## Calculated band gaps of crystals that contain sodium

Calculated with r2SCAN in GPAW, the band gaps of 15 crystals that contain sodium are collected in the table below. All calculations start from structures previously relaxed with PBEsol. The mean atomic mass is not a calculated result but follows from the formula.

```
crystal,structure,mean atomic mass (u),band gap (eV)
Na2AlCoO4,C2/m,24,2.1
NaS,zinc blende,28,0.0
NaCoO2,R-3m,28,1.7
Na3InF6,Fm-3m,30,5.7
Na2TiCl6,Fm-3m,34,2.3
NaAlGe,P4/nmm,41,0.0
Na2TaNbO6,P4/mmm,42,2.1
Na2Se,antifluorite,42,2.7
Na2BiSbO6,R3,47,1.1
NaAgCl2,P4/mmm,50,1.9
K2Na3CuSb2,R3m,57,1.2
NaInBrCl,P4mm,63,2.5
NaBiS2,R-3m,74,1.8
Na3CaYTe4,P-43m,79,2.6
NaAu2Sb,Heusler,135,0.0
```

The mean atomic mass gives no clear indication of the band gap here. Averaged over the 3 crystals that contain antimony, the band gap comes to 0.8 eV. For the others the mean is 2.1 eV.